We calculated the effective hole mass and effective electron mass of 14 crystals that contain cadmium with PBE. The calculations were run in GPAW 26.7.0, and the results are collected in the table below. Before these calculations, the structures had been relaxed with another method, PBEsol. Unlike the other columns, the mean atomic mass was not calculated but simply taken from the formula.

| crystal | hole mass (mₑ) | electron mass (mₑ) | mean atomic mass (u) |
|---|---|---|---|
| Zn2CdHgTe4 (P3m1) | 0.130 | 0.049 | 119.3 |
| Cd3TeSeS (Cc) | 0.180 | 0.073 | 96.0 |
| ZnCd3TeSe3 (P3m1) | 0.209 | 0.073 | 95.9 |
| CdHgS2 (Pmn2_1) | 0.151 | 0.055 | 94.3 |
| Cd2SeS (P-4m2) | 0.221 | 0.089 | 84.0 |
| ZnCdSe2 (P3m1) | 0.225 | 0.082 | 83.9 |
| Cd3SeS2 (P31m) | 0.284 | 0.107 | 80.1 |
| Al3InCd2Se8 (C2) | 0.389 | 0.171 | 75.2 |
| MnCdSeS (Cm) | 0.211 | 0.073 | 69.6 |
| CdZnS2 (Cm) | 0.402 | 0.156 | 60.5 |
| Mg3Zn2CdSe3S3 (P31m) | 0.357 | 0.155 | 54.1 |
| CdF2 (fluorite) | 2.789 | 0.381 | 50.1 |
| TiCd2SnO6 (R3) | 1.275 | 0.337 | 48.7 |
| Cd2SiGeN4 (P2_1) | 1.129 | 0.220 | 47.7 |

Of the crystals listed, CdF2 has the largest effective hole mass, at 2.789 mₑ, and Zn2CdHgTe4 has the smallest effective hole mass, at 0.130 mₑ. Broadly, the effective electron mass follows the effective hole mass: a larger effective hole mass mostly goes with a larger effective electron mass. Compare ZnCdSe2 with Cd2SeS: the effective hole mass of ZnCdSe2 is larger (0.225 mₑ against 0.221 mₑ), while its effective electron mass is smaller (0.082 mₑ against 0.089 mₑ). This runs against the tendency. The 8 crystals that contain selenium have a mean effective hole mass of 0.260 mₑ. For the others the mean is 0.979 mₑ.